## Crystals of space group R3m that contain selenium: volume per atom and band gap

For 8 crystals of space group R3m that contain selenium, the volume per atom and band gap given below were calculated at the vdW-DF-C09 level using SIESTA.

| crystal | volume per atom (Å³) | band gap (eV) |
|---|---|---|
| AlInTeSe2 | 25.2 | 0.000 |
| InSe | 29.4 | 0.224 |
| Ga2TeSe | 27.6 | 0.284 |
| Hg4SnTeSe4 | 24.6 | 0.000 |
| GeBi2Te3Se | 31.0 | 0.332 |
| In2TeSe | 32.4 | 0.000 |
| Al2TeSe | 28.0 | 0.998 |
| MgHgSe2 | 27.9 | 0.384 |

Within this set, the band gap shows no consistent dependence on the volume per atom. The volume per atom ranges from 24.6 Å³ for Hg4SnTeSe4 to 32.4 Å³ for In2TeSe.